For 8 crystals that contain magnesium, volume per atom and minimum direct gap were calculated with revPBE+D3(BJ) using Quantum ESPRESSO 7.5. The results are given below. The mean atomic mass is not a calculated result. It follows from the chemical formula.

| crystal | volume per atom (Å³) | mean atomic mass (u) | minimum direct gap (eV) |
|---|---|---|---|
| MgHgS2 (R3m) | 23.6 | 72 | 0.9 |
| MgTe (wurtzite) | 32.3 | 76 | 2.8 |
| MgTe (zinc blende) | 32.3 | 76 | 2.8 |
| MgZnO2 (R-3m) | 9.6 | 30 | 2.4 |
| MgGeO3 (P4mm) | 11.3 | 29 | 2.6 |
| Mg2Si (antifluorite) | 20.1 | 26 | 2.2 |
| MgO (rock salt) | 9.2 | 20 | 5.0 |
| Mg2SeS (P3m1) | 23.6 | 40 | 3.2 |

Of all entries, MgO shows the largest minimum direct gap (5.0 eV) and MgHgS2 the smallest (0.9 eV). Sorting the entries by mean atomic mass does not produce any clear trend in minimum direct gap.